For 10 crystals that contain aluminium, the density and volume per atom were computed with PBEsol using GPAW, and the results are given in the table.

| crystal | density (g/cm³) | volume per atom (Å³) |
|---|---|---|
| AlCo (Cm) | 6.05 | 11.8 |
| TiAlFeCo (F-43m) | 6.62 | 11.9 |
| RbKAlGaH8 (P2/m) | 2.66 | 11.9 |
| AlAgO2 (Pna2_1) | 5.47 | 12.7 |
| Hf4ZnAlGa5Ag (P-1) | 10.48 | 16.7 |
| Al2Ge (I4/mcm) | 3.84 | 18.2 |
| Al6As5P (P3m1) | 3.48 | 22.5 |
| Sr2AlCdHg4 (R-3m) | 9.46 | 24.5 |
| AlIn3Sb2As2 (Cmm2) | 5.35 | 29.7 |
| CsAlS2 (C2/c) | 3.10 | 30.0 |

For the crystals listed, the density varies without any clear dependence on the volume per atom. Mean atomic mass divided by volume per atom gives the density. When the mass is in u and the volume in Å³, a factor of 1.6605 converts this to g/cm³. A similar volume per atom, 11.8 Å³ for AlCo and 11.9 Å³ for RbKAlGaH8, does not imply a similar density here, since the values are 6.05 g/cm³ and 2.66 g/cm³.